Using HISS in the unnamed plane-wave code, the ionisation energy, electron affinity and band gap were calculated for 6 films that contain oxygen, and the results are tabulated below. All structures were relaxed with HSE06 before these calculations.

| crystal | crystal structure | film | ionisation energy (eV) | electron affinity (eV) | band gap (eV) |
|---|---|---|---|---|---|
| HfO2(110) | Pca2_1 | 10.9 Å | 7.202 | 1.3 | 5.89 |
| SrTa2O6(11-20) | P-31m | 5.3 Å | 8.374 | 1.7 | 6.71 |
| Mg2V2O7(110) | C2/m | 10.1 Å | 9.355 | 4.0 | 5.37 |
| CoAs2O6(10-11) | P-31m | 9.1 Å | 9.313 | 4.4 | 4.93 |
| ScVO4(001) | I4_1/a | 10.6 Å | 9.632 | 4.8 | 4.85 |
| Y2ZnNiO6(11-20) | R-3 | 8.1 Å | 7.916 | 5.4 | 2.49 |

The band gap and the electron affinity broadly run in opposite directions: crystals with a larger band gap generally have a smaller electron affinity. For SrTa2O6(11-20) and HfO2(110) the order is different: SrTa2O6(11-20) has the larger band gap (6.71 eV versus 5.89 eV), while its electron affinity (1.7 eV) is larger than that of HfO2(110) (1.3 eV). Values of electron affinity range from 1.3 eV for HfO2(110) to 5.4 eV for Y2ZnNiO6(11-20).